Each row is one of 8 crystals of space group I-42m. The volume per atom, maximum zone-centre phonon frequency without LO shift and minimum optical phonon frequency come from calculations with SevenNet-l3i5. The program was SevenNet 0.13.0.

\begin{tabular}{lrrr}
\hline
crystal & volume per atom (Å³) & max. phonon at Γ, no LO shift (cm⁻¹) & min. optical phonon at Γ (cm⁻¹) \\
\hline
KScRu2O6 & 11.71 & 654.30 & -199.0 \\
LaLuY2O6 & 15.04 & 776.70 & -271.6 \\
BaSc2ZrO6 & 13.28 & 697.91 & -233.7 \\
Sc2ZrPbO6 & 12.87 & 707.72 & -247.2 \\
LaYGa2O6 & 11.70 & 692.76 & -178.4 \\
CaSc2ZrO6 & 12.46 & 747.79 & -265.8 \\
SrSc2ZrO6 & 12.78 & 728.84 & -248.5 \\
ZrAl2PbO6 & 10.59 & 705.42 & -209.5 \\
\hline
\end{tabular}

On the whole, a crystal with a larger volume per atom has a lower minimum optical phonon frequency. This is a tendency, not a law. BaSc2ZrO6 is an exception. Its volume per atom is larger than that of CaSc2ZrO6 (13.28 Å³ against 12.46 Å³). Yet its minimum optical phonon frequency is higher: -233.7 cm⁻¹ against -265.8 cm⁻¹. Going down a group gives a clean trend here: CaSc2ZrO6 12.46 Å³, SrSc2ZrO6 12.78 Å³, BaSc2ZrO6 13.28 Å³. The volume per atom increases each time.

Some frequencies in the table are negative. By convention these are imaginary frequencies. Where one appears, the structure is not stable in this form.